Each row of the table belongs to one of 7 crystals of four elements and gives density of states near the Fermi level, volume per atom and band gap, calculated with optB88-vdW in SIESTA.

```
crystal             DOS within 0.2 eV of the Fermi level (states/eV per atom)  volume per atom (Å³)  band gap (eV)
YFe2ReSi2 (Cmmm)                                                          0.9                  15.1            0.0
YRu2ReSi2 (Cmmm)                                                          0.8                  16.6            0.0
ZrTi2VSi4 (Cmmm)                                                          0.6                  15.5            0.0
Sr2TiRuO6 (P4/mmm)                                                        0.4                  12.2            0.0
PtSiSnC (P3m1)                                                            0.3                  16.9            0.0
ZrHfSiGe (P2_1/m)                                                         0.3                  18.2            0.0
Sr2TiBiO6 (P4/mmm)                                                        0.1                  14.4            0.0
```

ZrHfSiGe shows the largest volume per atom here (18.2 Å³), Sr2TiRuO6 the smallest (12.2 Å³). Across the table, the volume per atom and the density of states near the Fermi level vary without a clear connection.